## Band gaps for a set of crystals of space group R3 that contain germanium

Calculations with SCAN in VASP gave the band gaps of 12 crystals of space group R3 that contain germanium, which are listed here. The crystal structures had been relaxed beforehand with PBEsol. The mean atomic mass is not a calculated result but follows from the formula.

| crystal | mean atomic mass (u) | band gap (eV) |
|---|---|---|
| Mg2SiGeO6 | 24.53 | 5.3 |
| SiGeSn2O6 | 43.41 | 2.2 |
| Zn2Cd2Ge3SnO12 | 44.21 | 2.2 |
| ZnCdGeSnO6 | 46.51 | 2.0 |
| Si6Ge7Sn | 56.83 | 0.8 |
| Si3Ge | 39.22 | 0.6 |
| Fe4Si3Ge | 47.53 | 0.4 |
| Ru4Si3Ge | 70.15 | 0.3 |
| Os4GeSn3 | 148.71 | 0.2 |
| Ni4Si3Ge | 48.96 | 0.0 |
| Co4Si3Ge | 49.08 | 0.0 |
| Ir4Si3Ge | 115.72 | 0.0 |

Where the band gap is larger, the mean atomic mass is usually lower. The tendency does not hold for Ru4Si3Ge and Ni4Si3Ge. Although Ru4Si3Ge has the larger band gap, 0.3 eV compared with 0.0 eV, its mean atomic mass of 70.15 u is higher than the 48.96 u of Ni4Si3Ge. Crystals that contain oxygen, 4 in number, average a band gap of 2.9 eV. The rest average 0.3 eV.